Table of work function and density of states near the Fermi level for films that contain molybdenum

Listed here are 13 films that contain molybdenum together with their work function and density of states near the Fermi level, as calculated in CP2K 2026.2 at the LDA level. All structures used here had previously been relaxed with r2SCAN.

```
crystal	crystal structure	film	work function (eV)	DOS within 0.2 eV of the Fermi level (states/eV per atom)
NaMoO2(11-20)	R-3m	7.1 Å	2.91	0.29
Ti2VMoN2(100)	Imm2	6.0 Å	3.78	1.05
Ti3MoN2(100)	Imm2	8.3 Å	3.83	0.77
Ti3Al2Mo(10-10)	P-3m1	3.9 Å	4.07	1.33
Ti2Mo2CN(010)	Imm2	4.2 Å	4.17	0.75
TiMoC(100)	I-4m2	4.2 Å	4.27	0.72
CrMoSi2(001)	P2_1	14.1 Å	4.41	0.84
Al5Mo(10-10)	P6_322	4.2 Å	4.60	0.73
MoAs2(100)	C2/m	11.8 Å	4.76	0.58
Mo2SiC(100)	Pmn2_1	7.5 Å	4.78	0.77
MoN(11-20)	WC type	10.0 Å	4.82	0.56
Ni4Mo(100)	I4/m	5.7 Å	5.04	1.36
MoB2(10-11)	P6/mmm	6.1 Å	5.26	0.39
```

MoB2(10-11) has the largest work function in the table, at 5.26 eV, while NaMoO2(11-20) has the smallest, at 2.91 eV. The density of states near the Fermi level shows no obvious dependence on the work function across the table. The 5 crystals that contain titanium have a mean work function of 4.02 eV. For the remainder the mean is 4.57 eV.